**A table of bulk modulus, volume per atom and Young's modulus for crystals of four elements**

The bulk modulus, volume per atom and Young's modulus of 14 crystals of four elements were calculated with PET-MAD-S 1.6+D3(BJ) in UPET, and the results are collected in the following table.

```
crystal	bulk modulus (GPa)	volume per atom (Å³)	Young's modulus (GPa)
BeCdSeS (R3m)	65.88	20.7	76.2
ZrTiPt2Si2 (Pmn2_1)	179.52	15.4	229.5
YScAlN3 (P3m1)	192.84	11.2	316.9
KLaBr3Cl (R3m)	21.98	33.4	26.0
Sr2NbInN4 (C2/m)	155.25	13.9	232.4
GaInTeSe (P3m1)	26.83	29.8	40.8
Al2CuAgSe4 (I-4)	64.01	22.7	58.4
Al4Te2SeS (P31m)	23.64	27.3	37.7
Li2VBiO6 (R3)	114.92	10.1	156.6
Zr4Hf3SnS16 (C2/m)	36.51	22.7	57.7
AlGaInN3 (P3m1)	180.45	12.3	225.8
Zr3SnSe6S2 (Pm)	34.24	25.1	52.5
YSc3In2N6 (Pmm2)	190.14	12.2	301.3
SrCaSbI (P4/mmm)	35.43	35.1	60.4
```

As a rule, though not without exceptions, a higher Young's modulus goes together with a higher bulk modulus in this table. One exception is Sr2NbInN4 compared with AlGaInN3. Its Young's modulus of 232.4 GPa exceeds the 225.8 GPa of AlGaInN3, while its bulk modulus of 155.25 GPa is lower than the 180.45 GPa of AlGaInN3. Taking the 4 crystals that contain nitrogen as one group, we find a mean bulk modulus of 179.67 GPa, and for all other crystals 60.30 GPa.